A look at mean nearest-neighbour distance, formation energy and transverse speed of sound in crystals of three elements

Collected below are 10 crystals of three elements and their mean nearest-neighbour distance, formation energy and transverse speed of sound, each value the result of a PET-OMat-S calculation in UPET 0.3.1.

```
crystal    structure  mean nearest-neighbour distance (Å)  formation energy (eV/atom)  transverse speed of sound (km/s)
Al2CoRu       P4/mmm                                2.531                       −0.61                             3.813
Mn3Fe3Ge2       Pmmm                                2.466                       −0.10                             3.200
MgHg2S3         Imm2                                2.511                       −0.55                             1.762
CoIr2Sn3        Cmmm                                2.695                       −0.14                             2.471
Co3Rh2Ir          Cm                                2.550                        0.03                             2.838
Pb2TeS          R-3m                                3.095                       −0.46                             1.647
Hf2NiRu       P4/mmm                                2.774                       −0.58                             2.115
Zr2HfN3     P6_3/mmc                                2.285                       −1.77                             3.887
YSc4N5        I4/mmm                                2.232                       −1.89                             5.524
DyFeCo4        P-6m2                                2.492                       −0.13                             2.551
```

YSc4N5 tops the list for transverse speed of sound with 5.524 km/s, while Pb2TeS comes last with 1.647 km/s. Where the mean nearest-neighbour distance is larger, the transverse speed of sound is mostly lower. Not every pair fits. With a mean nearest-neighbour distance of 2.531 Å, Al2CoRu is ahead of DyFeCo4 at 2.492 Å, but its transverse speed of sound of 3.813 km/s is higher than the 2.551 km/s of DyFeCo4. CoIr2Sn3 and MgHg2S3 break the pattern too: CoIr2Sn3 has the larger mean nearest-neighbour distance of the two (2.695 Å against 2.511 Å), yet its transverse speed of sound of 2.471 km/s is higher than the 1.762 km/s of MgHg2S3. Take Al2CoRu and MgHg2S3. Their mean nearest-neighbour distances almost coincide at 2.531 Å and 2.511 Å, but their transverse speeds of sound, 3.813 km/s and 1.762 km/s, are clearly apart.